# Calculated band gap, electron affinity and ionisation energy of films with (110) faces

We calculated the band gap, electron affinity and ionisation energy of 11 films with (110) faces with RPBE, using VASP. The results are collected in the table. All structures come from a preceding relaxation carried out with PBEsol.

| crystal | crystal structure | film | band gap (eV) | electron affinity (eV) | ionisation energy (eV) |
|---|---|---|---|---|---|
| SnO2(110) | rutile | 6.8 Å | 1.278 | 6.302 | 7.580 |
| TiSnS4(110) | Imma | 5.0 Å | 0.813 | 5.100 | 5.913 |
| AlAs(110) | zinc blende | 18.1 Å | 0.968 | 4.294 | 5.262 |
| BN(110) | zinc blende | 6.4 Å | 2.275 | 4.121 | 6.396 |
| Cd3Te2Se(110) | – | 14 Å, Se at the surface | 1.167 | 4.091 | 5.258 |
| GaAs(110) | zinc blende | 14.1 Å | 0.832 | 3.979 | 4.810 |
| CdTe(110) | – | 14 Å, Te at the surface | 1.404 | 3.750 | 5.153 |
| InAs(110) | zinc blende | 4.3 Å | 1.597 | 3.372 | 4.970 |
| LiAgCl2(110) | P4/mmm | 10.7 Å | 1.609 | 3.322 | 4.931 |
| PbCl2(110) | fluorite | 7.3 Å | 3.231 | 3.079 | 6.310 |
| ZrHfO4(110) | I4_1/a | 5.4 Å | 2.900 | 2.177 | 5.077 |

- The band gap ranges from 0.813 eV for TiSnS4(110) to 3.231 eV for PbCl2(110).
- On the whole, a larger electron affinity goes together with a smaller band gap in this table.
- The tendency does not hold for SnO2(110) and GaAs(110). With 6.302 eV against 3.979 eV, SnO2(110) has the larger electron affinity, but with 1.278 eV against 0.832 eV, its band gap is larger.
- Another such case is BN(110) compared with CdTe(110). The electron affinity of BN(110), 4.121 eV, is larger than the 3.750 eV found for CdTe(110), yet the band gap of BN(110) (2.275 eV) is larger than that of CdTe(110) (1.404 eV).
- Although BN(110) and Cd3Te2Se(110) agree closely in electron affinity (4.121 eV, 4.091 eV), they differ clearly in band gap (2.275 eV, 1.167 eV).